Each of the 8 films that contain magnesium in the table was calculated with SevenNet-0 in SevenNet, and the table gives the resulting surface energy and mean nearest-neighbour distance.

```
crystal           crystal structure    film  surface energy (J/m²)  mean nearest-neighbour distance (Å)
MgCdTeS(11-20)                  R3m   8.6 Å                    0.3                                 2.53
Mg2ZnCdO4(11-20)               R-3m   6.1 Å                    1.5                                 2.05
La2MgTiO6(010)               P2_1/c  11.1 Å                    1.0                                 2.04
Mg2SnO4(100)                   Pbam   7.8 Å                    1.4                                 2.02
MgTiBi2O6(11-20)                R-3   5.6 Å                    0.3                                 1.98
MgSnO3(001)                    C2/m  18.1 Å                    0.8                                 1.98
MgZn3O4(010)                     Cm   6.5 Å                    1.0                                 1.93
MgGeN2(11-20)                  P3m1   6.4 Å                    1.1                                 1.86
```

Among these crystals, MgCdTeS(11-20) has the largest mean nearest-neighbour distance, 2.53 Å, and MgGeN2(11-20) has the smallest, 1.86 Å. Sorting the crystals by surface energy does not bring any clear order into their mean nearest-neighbour distances.